### Computed Poisson's ratio and formation energy across crystals of three elements

The table below lists the Poisson's ratio and formation energy of 14 crystals of three elements, all calculated with MACE-MPA-0 in MACE.

| crystal | structure | Poisson's ratio | formation energy (eV/atom) |
|---|---|---|---|
| NbCo2Cu | P3m1 | 0.3635 | 0.22 |
| Si10GeSn | Pm | 0.2748 | 0.05 |
| MnFeNi | Fmm2 | 0.2270 | 0.02 |
| Ga5As4P | R3m | 0.2750 | -0.36 |
| SrSnPb | P6_3/mmc | 0.3327 | -0.41 |
| TiTa5Ru6 | P2/m | 0.3312 | -0.43 |
| Mg2Hg3Te5 | Imm2 | 0.3276 | -0.46 |
| Mg3AsP | Cmme | 0.2811 | -0.48 |
| AlInSe3 | R3c | 0.3450 | -0.59 |
| TaNb3P4 | Imm2 | 0.2562 | -0.97 |
| RbBiO2 | R-3m | 0.2737 | -1.41 |
| TiCO4 | F-43m | 0.4072 | -2.08 |
| Ta3NbO8 | C2/m | 0.3561 | -2.72 |
| BeAl2O4 | P2_1/m | 0.3112 | -3.07 |

The Poisson's ratio spans from 0.2270 for MnFeNi up to 0.4072 for TiCO4. Here, formation energy and Poisson's ratio vary without any clear connection between them. Averaged over the 3 crystals that contain phosphorus, the Poisson's ratio is 0.2708. For the remaining crystals the mean is 0.3227.